Table of minimum direct gaps for crystals of space group Pmma

The minimum direct gaps shown for these 7 crystals of space group Pmma come from r2SCAN calculations run in VASP. The crystal structures were relaxed with PBEsol beforehand. Unlike the other columns, the mean atomic mass follows directly from the formula.

| crystal | minimum direct gap (eV) | mean atomic mass (u) |
|---|---|---|
| HfTiO4 | 2.6 | 48 |
| CaPbO2 | 1.7 | 70 |
| Na2Mg2SbAs | 1.6 | 49 |
| ScInN2 | 1.5 | 47 |
| TaSbO5 | 1.3 | 55 |
| LaTiNO2 | 1.1 | 47 |
| SiGe | 0.8 | 50 |

Across these crystals, the minimum direct gap gives no clear guide to the mean atomic mass. At 2.6 eV, the minimum direct gap of HfTiO4 is the largest in the table. That of SiGe, at 0.8 eV, is the smallest.